## Computed densities of states near the Fermi level of selected crystals that contain tantalum

For 10 crystals that contain tantalum, the densities of states near the Fermi level were calculated with PBE using SIESTA, and the results are given below. The crystal structures had been relaxed with PBEsol before these calculations. The mean atomic mass in the table is not a calculated result but follows directly from the formula.

| crystal | mean atomic mass (u) | DOS within 0.2 eV of the Fermi level (states/eV per atom) |
|---|---|---|
| TaNbRu2 (P4/mmm) | 119 | 0.88 |
| HfTa3Si4 (Pmm2) | 104 | 0.41 |
| TiTaCu2 (Pmmm) | 89 | 0.94 |
| TaNbMoP3 (R3) | 77 | 0.42 |
| TiTa2SiC2 (P-3m1) | 77 | 0.60 |
| TaMn3Zn4 (Cmmm) | 76 | 0.63 |
| Zr2HfTaN4 (P-6m2) | 75 | 0.36 |
| TiTa2C3 (P-3m1) | 74 | 0.31 |
| Zr2TaNbN4 (P-6m2) | 64 | 0.37 |
| LaTaZn2N4 (I-4m2) | 63 | 0.02 |

The highest density of states near the Fermi level belongs to TiTaCu2, at 0.94 states/eV per atom, while LaTaZn2N4 has the lowest, at 0.02 states/eV per atom. The density of states near the Fermi level and the mean atomic mass tend to rise together: a higher density of states near the Fermi level usually goes with a higher mean atomic mass. TaMn3Zn4 goes against this tendency: its density of states near the Fermi level is higher than that of HfTa3Si4 (0.63 states/eV per atom against 0.41 states/eV per atom), yet its mean atomic mass is lower (76 u against 104 u). For the 3 crystals that contain nitrogen, the mean density of states near the Fermi level comes to 0.25 states/eV per atom. The remaining crystals have a mean of 0.60 states/eV per atom.